We calculate the maximum zone-centre phonon frequency without LO shift, refractive index, static permittivity and c-axis lattice thermal conductivity at 300 K of 14 crystals of three elements with PBEsol in VASP and collect the values in the table below.

```
crystal           max. phonon at Γ, no LO shift (cm⁻¹)  long-wavelength refractive index  static relative permittivity  c-axis lattice thermal conductivity at 300 K (W/(m K))
InBO3 (R-3c)                                      1222                             1.922                          10.1                                                   15.67
ZnBeS2 (I-42d)                                     569                             2.402                           8.3                                                   21.50
MgGeN2 (I-42d)                                     736                             2.258                           9.3                                                   62.27
MgZnS2 (P-4m2)                                     349                             2.241                           7.9                                                   14.20
CsMg4P3 (P4/mmm)                                   357                             2.605                          13.3                                                    0.93
ZnBeS2 (P6_3mc)                                    619                             2.386                           8.2                                                   20.75
MgZn2Te3 (I-4m2)                                   286                             2.785                          10.3                                                    7.53
MgZn3S4 (P3m1)                                     389                             2.349                           8.4                                                   12.81
MgZn2Se3 (I-4m2)                                   320                             2.525                           9.2                                                    9.29
Ca2PBr (R-3m)                                      265                             2.430                          12.9                                                    1.53
AlB3N4 (P3m1)                                     1204                             2.212                           8.5                                                   97.59
ZrHf3O8 (I-42m)                                    707                             2.291                          58.8                                                    3.45
Al5GaN6 (P3m1)                                     842                             2.178                           8.9                                                   58.85
Mg3Zn2O5 (R-3m)                                    647                             1.960                          14.9                                                    6.25
```

A higher static permittivity tends to go with a lower c-axis lattice thermal conductivity at 300 K. MgGeN2 breaks the pattern relative to MgZnS2. Its static permittivity is higher (9.3 against 7.9), and still its c-axis lattice thermal conductivity at 300 K is higher (62.27 W/(m K) against 14.20 W/(m K)). A further counterexample comes from AlB3N4 and ZnBeS2 (P6_3mc). The static permittivity of AlB3N4 (8.5) exceeds that of ZnBeS2 (P6_3mc) (8.2), yet AlB3N4 has a c-axis lattice thermal conductivity at 300 K of 97.59 W/(m K), which is higher than the 20.75 W/(m K) of ZnBeS2 (P6_3mc). The c-axis lattice thermal conductivity at 300 K ranges from 0.93 W/(m K) for CsMg4P3 to 97.59 W/(m K) for AlB3N4.